## Calculated band gaps of crystals that contain potassium

Calculations with G0W0@PBE in VASP 6.6.1 provided the band gaps of the 10 crystals that contain potassium in the table. Structural relaxation was carried out beforehand with PBEsol. Mean atomic masses were computed from the formula of each crystal and are not results of the calculations.

```
crystal             band gap (eV)  mean atomic mass (u)
K3Sb (P6_3/mmc)              0.83                    60
KMgSb (P4/nmm)               1.97                    62
K3BrO (Pm-3m)                2.05                    43
K3BaSe2Br (P4/mmm)           2.12                    70
K2O (antifluorite)           3.26                    31
K2S (antifluorite)           4.10                    37
KTlI2 (P-3m1)                4.40                   124
K2TiCl6 (Fm-3m)              4.62                    38
KTlCl2 (P-3m1)               5.56                    79
KBr (rock salt)              7.09                    60
```

KBr has the largest band gap of all entries, 7.09 eV, while K3Sb has the smallest band gap, 0.83 eV. The data give no indication of a systematic dependence of the band gap on the mean atomic mass.